The 6 point defects in crystals that contain arsenic in this table are compared by maximum gap near the Fermi level and maximum shift of a host atom. The calculations used r2SCAN and were run in GPAW 26.7.0.

| crystal | crystal structure | defect | max. gap near the Fermi level (eV) | max. shift of a host atom (Å) |
|---|---|---|---|---|
| Al6SbAs4P | C222 | Sb interstitial, cell of 25 atoms | 0.24 | 1.47 |
| GaAs | zinc blende | As vacancy, cell of 31 atoms | 0.77 | 0.21 |
| Al3GaSbAs3 | R3m | As-on-Al antisite, cell of 32 atoms | 0.37 | 0.19 |
| AlAs | wurtzite | Al-on-As antisite, cell of 36 atoms | 0.98 | 0.12 |
| Al3AsP2 | Imm2 | Li interstitial, cell of 31 atoms | 1.76 | 0.07 |
| Al2AsP | R3m | Li interstitial, cell of 29 atoms | 1.71 | 0.06 |

Of the crystals listed, the Li interstitial in Al3AsP2 has the largest maximum gap near the Fermi level, 1.76 eV, and the Sb interstitial in Al6SbAs4P has the smallest, 0.24 eV. There is a general tendency for the maximum shift of a host atom to be smaller where the maximum gap near the Fermi level is larger. The As vacancy in GaAs and the As-on-Al antisite in Al3GaSbAs3 run against this tendency. Although the maximum gap near the Fermi level of the As vacancy in GaAs is larger, 0.77 eV as against 0.37 eV, its maximum shift of a host atom (0.21 Å) is larger than that of the As-on-Al antisite in Al3GaSbAs3 (0.19 Å).